This table holds calculated band gap and effective hole mass for 17 crystals that contain molybdenum. The method is LDA, and the program is VASP 6.6.1. All structures were first relaxed with PBE+D3(BJ). The calculations here then started from them. The mean atomic mass is not a calculated result. It follows from the formula.

| crystal | structure | mean atomic mass (u) | band gap (eV) | hole mass (mₑ) |
|---|---|---|---|---|
| WMoTe2S2 | Cm | 99.9 | 0.42 | 0.87 |
| Mo2SeS3 | P-3m1 | 61.2 | 0.49 | 0.85 |
| MoTeSe | R3m | 100.8 | 0.53 | 1.06 |
| Mo4Te3Se5 | Pm | 96.8 | 0.55 | 1.34 |
| Mo2Se3S | P3m1 | 76.8 | 0.60 | 0.89 |
| W3MoTe3Se4S | Pm | 114.9 | 0.60 | 1.13 |
| Mo3TeSe4S | Cm | 84.8 | 0.64 | 0.94 |
| Mo3Se2S4 | Cm | 63.8 | 0.67 | 0.75 |
| MoTeSe | Pm | 100.8 | 0.68 | 1.31 |
| WMo3Se8 | Pmm2 | 92.0 | 0.70 | 0.90 |
| WMoSe2S2 | Pm | 83.6 | 0.72 | 0.76 |
| W2Mo2TeSe7 | Pm | 103.3 | 0.72 | 0.93 |
| WMoSeS3 | P3m1 | 75.8 | 0.72 | 0.74 |
| W3MoS8 | Pmm2 | 75.3 | 0.75 | 0.66 |
| W3MoS6O2 | Cm | 72.7 | 0.76 | 0.70 |
| W3MoS8 | Imm2 | 75.3 | 0.79 | 0.66 |
| W3MoSe2S6 | Cm | 83.1 | 0.80 | 0.70 |

WMoTe2S2 (mean atomic mass 99.9 u) and MoTeSe (Pm) (mean atomic mass 100.8 u) are nearly level in mean atomic mass. In effective hole mass they differ clearly, 0.87 mₑ against 1.31 mₑ. Crystals with a higher mean atomic mass mostly have a larger effective hole mass too. W3MoSe2S6 and Mo2SeS3 go against this. W3MoSe2S6 has the higher mean atomic mass, 83.1 u to 61.2 u, while its effective hole mass of 0.70 mₑ is smaller than the 0.85 mₑ of Mo2SeS3. If we group by whether the crystals contain tellurium, the 7 that do average 1.08 mₑ in effective hole mass, and the others 0.76 mₑ.

Band gaps calculated with LDA are usually smaller than measured ones.